## Calculated ionisation energy and band gap for films that contain oxygen

For each of 14 films that contain oxygen, the following table gives the ionisation energy and band gap as calculated with AM05 in SIESTA. Structural relaxation had been carried out separately with PBE, prior to the calculations reported here.

| crystal | crystal structure | film | ionisation energy (eV) | band gap (eV) |
|---|---|---|---|---|
| LuNbO4(001) | P2/c | 10.5 Å | 7.15 | 3.1 |
| Al4GeO8(001) | C2/m | 22.8 Å | 6.62 | 1.8 |
| ZnSiO3(100) | C2/m | 5.9 Å | 7.23 | 3.2 |
| SiO2(110) | I-4 | 12.5 Å | 8.15 | 3.9 |
| Ba2LaNbO6(010) | C2/m | 9.2 Å | 4.76 | 2.3 |
| Li2PdO2(010) | Immm | 5.7 Å | 4.17 | 0.9 |
| HfO2(010) | P2_1/c | 10.4 Å | 3.44 | 2.3 |
| Zr3HfO8(001) | Immm | 6.9 Å | 7.21 | 3.6 |
| TiO2(001) | Pnma | 18.1 Å | 6.20 | 2.4 |
| AlAuO2(11-20) | P6_3/mmc | 4.4 Å | 5.10 | 0.9 |
| NaAlO2(010) | Pna2_1 | 7.1 Å | 5.56 | 3.1 |
| ZrO2(100) | I4_1/amd | 10.1 Å | 6.35 | 3.6 |
| MgZnO2(100) | C2/m | 6.4 Å | 4.96 | 2.3 |
| Al2O3(0001) | R-3c | 4.4 Å | 5.66 | 3.5 |

Of all entries, HfO2(010) has the lowest ionisation energy at 3.44 eV, whereas SiO2(110) reaches 8.15 eV, the highest ionisation energy listed. Crystals with a higher ionisation energy tend to have a larger band gap as well. Compared with NaAlO2(010), Al4GeO8(001) has a higher ionisation energy (6.62 eV vs. 5.56 eV) and still a smaller band gap (1.8 eV vs. 3.1 eV), contrary to the trend.